## Lattice parameter a and estimated Vickers hardness computed for crystals of space group P-4m2 that contain phosphorus

Below are the lattice parameter a and estimated Vickers hardness of 9 crystals of space group P-4m2 that contain phosphorus. The calculations used SevenNet-l3i5 as implemented in SevenNet 0.13.0.

| crystal | a (Å) | estimated Vickers hardness (GPa) |
|---|---|---|
| In4Sb3P | 4.5480 | 2.4 |
| In2SbP | 4.4360 | 3.1 |
| In6SbAs2P3 | 4.3362 | 3.7 |
| In2AsP | 4.2909 | 4.0 |
| Al3GaSb2P2 | 4.1002 | 4.3 |
| Al2SbP | 4.1316 | 4.5 |
| Ga2SbP | 4.1304 | 4.6 |
| Al4AsP3 | 3.9256 | 5.9 |
| GaAlP2 | 3.8925 | 6.1 |

There is a tendency for the estimated Vickers hardness to be lower when the lattice parameter a is larger. Al2SbP and Al3GaSb2P2 run counter to this tendency. The lattice parameter a of Al2SbP (4.1316 Å) exceeds that of Al3GaSb2P2 (4.1002 Å), whereas the estimated Vickers hardness of Al2SbP (4.5 GPa) is higher than that of Al3GaSb2P2 (4.3 GPa). Averaged over the 4 crystals that contain indium, the lattice parameter a is 4.4028 Å. For the rest it is 4.0361 Å. Down the group, the lattice parameter a changes direction along the way: Al2SbP 4.1316 Å, Ga2SbP 4.1304 Å, In2SbP 4.4360 Å.